Calculated band gap and effective hole mass of crystals that contain tellurium

The table below lists the band gap and effective hole mass of 7 crystals that contain tellurium, as they were calculated with r2SCAN+rVV10 in VASP. Relaxation of the crystal structures had been carried out earlier, with rVV10.

| crystal | band gap (eV) | hole mass (mₑ) |
|---|---|---|
| Ge6Sn2TeSe6S (Cm) | 0.946 | 0.413 |
| Ge4TeSe2S (Pm) | 0.827 | 0.434 |
| ScBiSb2Te6 (Cm) | 0.730 | 0.668 |
| GeBiSbTe4 (R-3m) | 0.489 | 0.082 |
| GeSb2Te2Se2 (R3m) | 0.437 | 0.239 |
| ScGe2SbTe5 (P3m1) | 0.420 | 0.119 |
| GeBiSb3Te7 (P3m1) | 0.364 | 0.058 |

The largest effective hole mass in the table was that of ScBiSb2Te6, 0.668 mₑ, and the smallest was that of GeBiSb3Te7, 0.058 mₑ. Crystals with a larger band gap tended to have a larger effective hole mass as well. An exception was found in Ge6Sn2TeSe6S and ScBiSb2Te6. Although the band gap was larger for Ge6Sn2TeSe6S (0.946 eV) than for ScBiSb2Te6 (0.730 eV), the effective hole mass of Ge6Sn2TeSe6S was smaller: 0.413 mₑ against 0.668 mₑ.

Not all of these crystals were necessarily possible to make. The calculations did not decide this, and some existed only on paper.